The table below lists the substitution energy, distance to the site's neighbours and change in volume per atom of 18 point defects in crystals that contain phosphorus, calculated with PET-OMat-S in UPET 0.3.1.

```
crystal,crystal structure,defect,substitution energy (eV),mean distance to neighbours (Å),change in volume (%)
Li3PO4,Pmn2_1,"Sn-doped, cell of 32 atoms",7.017,1.979,5.8
TiZn3AgP4,P-43m,"C-doped, cell of 36 atoms",2.894,2.120,-2.4
AlGa2PN2,Cm,"Cd-doped, cell of 24 atoms",1.216,2.331,1.9
GaP,wurtzite,"Zn-doped, cell of 36 atoms",0.514,2.375,0.0
Au2P3,C2/m,"Se-doped, cell of 30 atoms",0.864,2.411,1.4
KZnP,P6_3/mmc,"In-doped, −1% biaxial strain in the (0001) plane, cell of 24 atoms",1.132,2.464,1.6
FeP,Pnma,"Te-doped, +4.5% biaxial strain in the (001) plane, cell of 32 atoms",1.964,2.478,1.1
CoP,Pnma,"Cu-doped, cell of 32 atoms",1.863,2.489,1.2
Al4Sb2AsP,R3m,"Zn-doped, cell of 32 atoms",0.545,2.506,-0.3
BaPd2P2,Fmmm,"As-doped, cell of 30 atoms",0.117,2.535,0.5
Ga2InAs2P,P3m1,"Mg-doped, cell of 24 atoms",-0.208,2.563,1.0
Ga5As3P2,R3m,"Cd-doped, cell of 30 atoms",0.809,2.582,1.3
Cs2TiPS,Pmmm,"Ge-doped, cell of 25 atoms",0.978,2.676,1.8
AlGa2As2P,P3m1,"Te-doped, cell of 24 atoms",0.533,2.696,2.6
In4As3P,R3m,"S-doped, cell of 32 atoms",-0.472,2.709,0.0
Ga3SbAsP,P3m1,"Te-doped, cell of 24 atoms",-0.207,2.722,0.9
LiMgP,half-Heusler,"Se-doped, cell of 48 atoms",-0.713,2.726,1.1
Al3GaSb2AsP,Pm,"Te-doped, cell of 32 atoms",-0.207,2.758,0.3
```

The substitution energy ranges from -0.713 eV for Se-doped LiMgP to 7.017 eV for Sn-doped Li3PO4. As a rule, a larger distance to the site's neighbours goes with a lower substitution energy in this table, with some exceptions. Ge-doped Cs2TiPS and Zn-doped GaP go against this. The distance to the site's neighbours of Ge-doped Cs2TiPS is larger (2.676 Å against 2.375 Å), but its substitution energy is higher than that of Zn-doped GaP (0.978 eV against 0.514 eV).